# Table of band gaps for crystals of space group R3m that contain nickel

I ran LDA calculations in SIESTA 5.4.2 for 6 crystals of space group R3m that contain nickel and collected their band gaps in the table below. Before these calculations, all structures had been relaxed with r2SCAN. Mean atomic masses are taken from the formulas, not from the calculations.

\begin{tabular}{lrr}
\hline
crystal & band gap (eV) & mean atomic mass (u) \\
\hline
Ti4NiPt3Ge4 & 0.82 & 94 \\
FeCo3Ni & 0.00 & 58 \\
Co3NiRu & 0.00 & 67 \\
Hf4NiPt3Ge4 & 0.80 & 137 \\
NiCuAgSn & 0.00 & 87 \\
Zr4NiPt3Ge4 & 0.88 & 108 \\
\hline
\end{tabular}

Mean atomic mass and band gap broadly move together. Most crystals with a higher mean atomic mass also have a larger band gap. One exception is Hf4NiPt3Ge4: its mean atomic mass is higher than that of Ti4NiPt3Ge4 (137 u against 94 u), yet its band gap is smaller (0.80 eV against 0.82 eV). The band gap does not move consistently in Ti4NiPt3Ge4 0.82 eV, Zr4NiPt3Ge4 0.88 eV, Hf4NiPt3Ge4 0.80 eV, even though one element is simply exchanged for the element below it in the same group.